**Computed defect formation energy and outward shift of the neighbours for germanium vacancies**

In a series of SevenNet 0.13.0 calculations with SevenNet-0, the defect formation energy and outward shift of the neighbours were determined for 9 germanium vacancies, and the table summarizes the outcome.

| crystal | crystal structure | defect | defect formation energy (eV) | mean outward shift of neighbours (Å) |
|---|---|---|---|---|
| Si3Ge | R3 | Ge vacancy (site 2 of 3), cell of 23 atoms | 2.24 | -0.20 |
| SiGe7 | Pmn2_1 | Ge vacancy (site 2 of 7), cell of 31 atoms | 1.89 | -0.25 |
| Si5Ge7 | C2 | Ge vacancy (next to 2 Ge and 2 Si), cell of 35 atoms | 1.81 | -0.30 |
| Si5Ge6Sn | P3m1 | Ge vacancy (site 1 of 6), cell of 35 atoms | 1.77 | -0.65 |
| Si3Ge2 | R3m | Ge vacancy (site 4 of 4), cell of 29 atoms | 1.56 | -0.63 |
| NiPdSiGe | P2_1/m | Ge vacancy, cell of 31 atoms | 1.21 | -0.03 |
| Ge | P6_3/mmc | Ge vacancy (site 1 of 2), −3% biaxial strain in the (0001) plane, cell of 31 atoms | 0.94 | -0.31 |
| GeSn | R-3m | Ge vacancy, cell of 27 atoms | 0.75 | -0.43 |
| MoSiGe | I4mm | Ge vacancy, cell of 26 atoms | 0.63 | -0.03 |

The defect formation energy spans a range from 0.63 eV for the Ge vacancy in MoSiGe up to 2.24 eV for the Ge vacancy in Si3Ge. In the present set, the defect formation energy varies without any clear dependence on the outward shift of the neighbours.